**Table of mean nearest-neighbour distance, Debye temperature and formation energy for crystals of space group Cm**

Each row holds one of 7 crystals of space group Cm. The columns give mean nearest-neighbour distance, Debye temperature and formation energy. The values come from calculations with PBEsol in VASP.

| crystal | mean nearest-neighbour distance (Å) | elastic Debye temperature (K) | formation energy (eV/atom) |
|---|---|---|---|
| Na2CdSnSe3S | 2.56 | 121 | -0.69 |
| Na2HgSnSe3S | 2.61 | 142 | -0.60 |
| In2Se2S | 2.54 | 173 | -0.49 |
| Na2ZnSnSe3S | 2.55 | 186 | -0.72 |
| Ga5InSb3As3 | 2.52 | 268 | -0.16 |
| As2PN5 | 1.77 | 605 | 0.32 |
| Al2GaPN2 | 1.98 | 640 | -0.79 |

- The table shows a tendency. As the Debye temperature grows, the mean nearest-neighbour distance mostly falls.
- One exception is Na2HgSnSe3S. Its Debye temperature of 142 K exceeds the 121 K of Na2CdSnSe3S. Its mean nearest-neighbour distance, 2.61 Å, is nevertheless larger than the 2.56 Å of Na2CdSnSe3S.
- The Debye temperature ranges from 121 K for Na2CdSnSe3S to 640 K for Al2GaPN2.
- Split the table by whether the crystals contain sulfur. The 4 that do have a mean Debye temperature of 156 K. The others have a mean of 504 K.